Below are the degrees of spin polarisation near the Fermi level of 17 crystals of four elements. They were calculated, not measured. The method was optB88-vdW, and the program was SIESTA. The geometries come from a prior relaxation with PBEsol. Mean atomic masses come from the formulas alone. No calculation was needed for them.

| crystal | structure | degree of spin polarisation (%) | mean atomic mass (u) |
|---|---|---|---|
| Fe3NiPdPt | P4mm | 71.5 | 88.0 |
| Mn2CoRhGe2 | P-6m2 | 11.1 | 69.5 |
| TiCrCN | R3m | 42.6 | 31.5 |
| NbCrWN3 | Imm2 | 26.4 | 61.8 |
| SrRu2PbO6 | I-42m | 23.2 | 59.3 |
| MnFe2Ni4Pt | Pmm2 | 32.6 | 74.6 |
| MnFeCo3Pt3 | P4mm | 4.7 | 109.1 |
| VRuBi2O6 | P4/mmm | 59.9 | 66.6 |
| Mn2CoIrGe2 | P-6m2 | 4.6 | 84.4 |
| CdFeSO | R3m | 55.8 | 54.1 |
| NbCrMoN3 | Imm2 | 23.1 | 47.1 |
| Al4CoNiPt2 | I4mm | 7.9 | 77.0 |
| MnFeCo3Ni3 | P4mm | 2.1 | 58.0 |
| MnFeNi3Pd3 | Amm2 | 48.2 | 75.8 |
| CrNiPd2O4 | P2/m | 59.3 | 48.4 |
| Mn2CoRuGe2 | P-6m2 | 5.7 | 69.2 |
| Fe3CoNiPt | P4mm | 69.4 | 80.0 |

No crystal in the table exceeds the degree of spin polarisation near the Fermi level of Fe3NiPdPt, which is 71.5 %. None falls below that of MnFeCo3Ni3, which is 2.1 %. The mean atomic masses and the degrees of spin polarisation near the Fermi level of these crystals appear unrelated. The 3 crystals that contain palladium have a mean degree of spin polarisation near the Fermi level of 59.7 %. The others have a mean of 26.4 %.